# Crystals of space group P3m1 that contain phosphorus: lattice parameter a and effective hole mass

Logged here are 8 crystals of space group P3m1 that contain phosphorus with their lattice parameter a and effective hole mass, computed at the PBE+D3 level using CP2K.

| crystal | a (Å) | hole mass (mₑ) |
|---|---|---|
| Ga3As2P | 3.9893 | 0.09 |
| Ga2BP3 | 3.6599 | 0.24 |
| AlGa2P3 | 3.8783 | 0.24 |
| Al3SbAsP | 4.0920 | 0.25 |
| B3SbAsP | 3.4489 | 0.26 |
| AlGaBP3 | 3.6501 | 0.27 |
| Al2AsP | 3.9448 | 0.35 |
| Al6AsP5 | 3.9010 | 0.39 |

Lattice parameter a and effective hole mass do not appear to be connected in any clear way across these crystals.